For this table we took 12 films that contain silicon and ran HSE06 calculations in VASP 6.6.1 to get their band gap and ionisation energy. Before any of this, the crystal structures had been relaxed with PBEsol.

```
crystal,crystal structure,film,band gap (eV),ionisation energy (eV)
SiO2(100),P4_12_12,7.6 Å,7.439,9.37
SiGeO4(001),P-42_1m,11.2 Å,2.765,7.73
Si3N4(0001),P6_3/m,5.8 Å,3.611,7.04
Si3SnC4(11-20),P3m1,8.0 Å,1.282,5.52
SiGe5(100),Imm2,"6.0 Å, H-capped",2.188,5.06
SiGe(11-20),P3m1,"7.9 Å, H-capped",1.875,5.02
SiGe3(010),Imm2,"6.5 Å, H-capped",1.580,4.93
Si2Ge(100),C2/m,"17.5 Å, H-capped",1.415,4.93
Si3GeSn2(100),Imm2,"8.2 Å, H-capped",1.567,4.88
Si2Ge3Sn(100),I-4m2,"6.1 Å, H-capped",1.748,4.87
TiSiC2(11-20),P3m1,9.7 Å,1.744,4.64
Mg6SiSn2(001),Immm,21.0 Å,0.472,4.16
```

As a tendency rather than a strict rule, the crystals with the higher ionisation energies also had the larger band gaps. An exception we marked was Si3SnC4(11-20). Its ionisation energy of 5.52 eV was higher than the 4.87 eV of Si2Ge3Sn(100), but its band gap of 1.282 eV came out smaller than the 1.748 eV of Si2Ge3Sn(100). We saw the same thing again with Si2Ge(100) and TiSiC2(11-20). Of the two, Si2Ge(100) had the higher ionisation energy (4.93 eV versus 4.64 eV), and still it had the smaller band gap, 1.415 eV versus 1.744 eV.